Using GPAW with r2SCAN, we computed the density of states near the Fermi level, formation energy and Fermi velocity for a set of 10 crystals of space group R-3m, listed in the table that follows. Mean atomic masses are included for reference. They come from the formulas, not from the calculations.

| crystal | DOS within 0.2 eV of the Fermi level (states/eV per atom) | formation energy (eV/atom) | mean atomic mass (u) | mean Fermi velocity (×10⁵ m/s) |
|---|---|---|---|---|
| TaWSi2 | 0.694 | 0.296 | 105 | 4.9 |
| TiMo | 1.154 | 0.198 | 72 | 4.2 |
| CuPt | 0.395 | −0.182 | 129 | 8.0 |
| TiAlN2 | 0.326 | −1.542 | 26 | 5.0 |
| IrMo | 0.768 | −0.111 | 144 | 6.6 |
| HfNbSi2 | 0.541 | −0.424 | 82 | 4.2 |
| NaHg | 0.413 | −0.163 | 112 | 9.7 |
| RuMoN2 | 0.728 | 0.271 | 56 | 4.4 |
| SrHfSb2 | 0.169 | −0.933 | 127 | 5.6 |
| TaVSi2 | 0.694 | −0.021 | 72 | 3.9 |

Crystals with a higher density of states near the Fermi level mostly have a higher formation energy as well, though the trend is not strict. Compare IrMo with TaWSi2: the density of states near the Fermi level is higher for IrMo (0.768 states/eV per atom against 0.694 states/eV per atom), while the formation energy is lower (−0.111 eV/atom against 0.296 eV/atom). The density of states near the Fermi level spans from 0.169 states/eV per atom for SrHfSb2 up to 1.154 states/eV per atom for TiMo.